For 10 crystals of two elements, the following table gives the elastic constant C11 and mean nearest-neighbour distance. These values come from calculations with BEEF-vdW, carried out in VASP 6.6.1.

| crystal | structure | C11 (GPa) | mean nearest-neighbour distance (Å) |
|---|---|---|---|
| Ti3Pd5 | P4/mmm | 177.8 | 2.69 |
| Ti3Cu | Pm-3n | 212.7 | 2.58 |
| CaTe | zinc blende | 26.7 | 3.10 |
| In2Co | P4/mmm | 149.1 | 2.71 |
| TiNi3 | Cu3Au type | 271.9 | 2.56 |
| VMo | CsCl type | 372.2 | 2.66 |
| In2Rh | antifluorite | 117.8 | 2.79 |
| CrNi4 | I4/m | 312.8 | 2.48 |
| FeSn | CsCl type | 233.6 | 2.72 |
| AlFe | CsCl type | 250.7 | 2.49 |

A general trend links the two properties, in that a larger mean nearest-neighbour distance usually comes with a lower elastic constant C11. A counterexample is provided by VMo, whose mean nearest-neighbour distance of 2.66 Å is larger than the 2.49 Å of AlFe, while its elastic constant C11 (372.2 GPa) is nevertheless higher than the 250.7 GPa of AlFe. The elastic constant C11 ranges from 26.7 GPa for CaTe up to 372.2 GPa for VMo, so these two crystals mark the lowest and the highest elastic constant C11 in the table.